The table holds 14 crystals of four elements. It lists their elastic constant C11 and maximum zone-centre phonon frequency without LO shift. SevenNet 0.13.0 was used to compute these with SevenNet-0.

| crystal | structure | C11 (GPa) | max. phonon at Γ, no LO shift (cm⁻¹) |
|---|---|---|---|
| GePbB2O6 | R-3 | 253.0 | 1183.65 |
| ZrNbSi2O8 | I-4m2 | 318.4 | 926.39 |
| NbVAg2O6 | Fm-3m | 287.8 | 796.65 |
| BaCaNb2O6 | P4/mmm | 305.6 | 658.17 |
| Sr2ZrTaO6 | P4/mmm | 317.4 | 643.95 |
| Mo4BP2C | P-3m1 | 333.7 | 584.27 |
| ZrCoRuSi2 | I-4m2 | 221.6 | 463.44 |
| Al6NiCuPt2 | P3m1 | 183.5 | 317.74 |
| CoPtAsI | P3m1 | 124.7 | 263.89 |
| TiTaCo3Ru3 | P-4m2 | 243.0 | 208.90 |
| NbCo3Rh3W | P-4m2 | 246.4 | 193.57 |
| Gd2GaAu2As | P-6m2 | 155.9 | 176.97 |
| Ni2CuAg3Sn2 | P-4m2 | 123.3 | 173.43 |
| HgPbTeSe | R3m | 37.0 | 132.47 |

The highest maximum zone-centre phonon frequency without LO shift belongs to GePbB2O6, with 1183.65 cm⁻¹. The lowest belongs to HgPbTeSe, with 132.47 cm⁻¹. The elastic constant C11 mostly grows with the maximum zone-centre phonon frequency without LO shift. A few crystals may break this pattern. GePbB2O6 and Mo4BP2C go against this tendency. GePbB2O6 has the higher maximum zone-centre phonon frequency without LO shift, 1183.65 cm⁻¹ against 584.27 cm⁻¹. Yet its elastic constant C11 is lower, 253.0 GPa against 333.7 GPa. Consider the 5 crystals that contain oxygen. On average their maximum zone-centre phonon frequency without LO shift is 841.76 cm⁻¹. The other crystals average 279.41 cm⁻¹. Not all of these crystals are known to be makeable. Calculations like these cannot decide that. Some exist only on paper.